For this sheet I ran r2SCAN+D3(BJ)-ATM calculations in the unnamed code on 7 sulfur-doped crystals. The table gives the resulting distance to the site's neighbours, gap between filled and empty levels and substitution energy.

| crystal | crystal structure | defect | mean distance to neighbours (Å) | gap between filled and empty levels (eV) | substitution energy (eV) |
|---|---|---|---|---|---|
| Ba2MgP2 | Ibam | S-doped, cell of 30 atoms | 2.61 | 0.000 | -1.091 |
| KMo3Se3 | P6_3/m | S-doped, cell of 28 atoms | 2.54 | 0.000 | -0.345 |
| Sb2TeSe2 | R3m | S-doped, cell of 35 atoms | 2.95 | 0.562 | -0.048 |
| Bi2Se3 | R-3m | S-doped, cell of 35 atoms | 3.02 | 0.670 | -0.098 |
| KNbO3 | P4mm | S-doped, cell of 40 atoms | 2.33 | 1.321 | 4.174 |
| Ba2LaTaO6 | R-3 | S-doped, cell of 30 atoms | 2.55 | 3.279 | 2.657 |
| Sr3V2O8 | R-3m | S-doped, cell of 52 atoms | 2.14 | 3.425 | 3.113 |

Crystals with a higher substitution energy mostly have a larger gap between filled and empty levels as well. Not every pair follows this. For S-doped Sb2TeSe2 the substitution energy is -0.048 eV and for S-doped Bi2Se3 it is -0.098 eV, so S-doped Sb2TeSe2 has the higher substitution energy, yet the gap between filled and empty levels of S-doped Sb2TeSe2, 0.562 eV, is smaller than that of S-doped Bi2Se3, 0.670 eV. Split into two groups, the table gives a mean gap between filled and empty levels of 2.675 eV for the 3 crystals that contain oxygen and 0.308 eV for all others. All defects here are neutral. Their energies refer to atoms exchanged with the pure elements.